Below are the outward shift of the neighbours, maximum shift of a host atom, defect formation energy and density of states near the Fermi level for 6 hafnium vacancies. I computed every value with PBEsol in the unnamed code.

| crystal | crystal structure | defect | mean outward shift of neighbours (Å) | max. shift of a host atom (Å) | defect formation energy (eV) | DOS within 0.4 eV of the Fermi level (states/eV per atom) |
|---|---|---|---|---|---|---|
| HfN | NiAs type | Hf vacancy, cell of 35 atoms | 0.094 | 0.10 | 0.171 | 0.2 |
| ZrHfN2 | P-6m2 | Hf vacancy, cell of 47 atoms | 0.089 | 0.09 | 4.340 | 0.3 |
| Hf2Ti2C3N | R-3m | Hf vacancy, cell of 31 atoms | 0.060 | 0.07 | 8.760 | 0.3 |
| Hf3TiN4 | C2/m | Hf vacancy (site 3 of 4), cell of 47 atoms | 0.040 | 0.13 | 2.952 | 0.3 |
| HfMo2 | cubic Laves | Hf vacancy, cell of 23 atoms | −0.008 | 0.01 | 5.816 | 0.8 |
| ZrHfV4 | F-43m | Hf vacancy, cell of 23 atoms | 0.098 | 0.20 | 3.537 | 1.4 |

The Hf vacancy in Hf2Ti2C3N has the highest defect formation energy in the table (8.760 eV), and the Hf vacancy in HfN has the lowest defect formation energy (0.171 eV). Where the defect formation energy is higher, the maximum shift of a host atom is usually smaller. The rule is not strict. One exception is the Hf vacancy in ZrHfV4: its defect formation energy is higher than that of the Hf vacancy in HfN (3.537 eV against 0.171 eV), yet its maximum shift of a host atom is larger (0.20 Å against 0.10 Å).

The defects here are neutral. Their energies refer to exchanging atoms with the pure elements.